**Computed minimum direct gap, ionisation energy and electron affinity of films that contain phosphorus**

Listed are 6 films that contain phosphorus with their minimum direct gap, ionisation energy and electron affinity, as calculated in GPAW with r2SCAN+D3(BJ). Before these calculations, the structures had been relaxed with r2SCAN.

| crystal | crystal structure | film | minimum direct gap (eV) | ionisation energy (eV) | electron affinity (eV) |
|---|---|---|---|---|---|
| AlGa2As2P(010) | Imm2 | 7.9 Å | 1.80 | 5.48 | 4.061 |
| AlGaPN(11-20) | P3m1 | 8.7 Å | 1.10 | 5.19 | 4.093 |
| AlGaInP3(010) | Cm | 7.9 Å | 1.90 | 5.73 | 4.016 |
| BP(110) | zinc blende | 11.2 Å | 1.38 | 5.74 | 5.266 |
| AlP(10-10) | wurtzite | 6.7 Å | 2.61 | 6.00 | 3.807 |
| Al3As2P(11-20) | P3m1 | 7.9 Å | 1.76 | 5.77 | 4.177 |

The minimum direct gap ranged from 1.10 eV for AlGaPN(11-20) to 2.61 eV for AlP(10-10). On the whole, a larger minimum direct gap went with a smaller electron affinity in this table. Against this tendency, BP(110) had a larger minimum direct gap than AlGaPN(11-20) (1.38 eV and 1.10 eV) but a larger electron affinity (5.266 eV and 4.093 eV).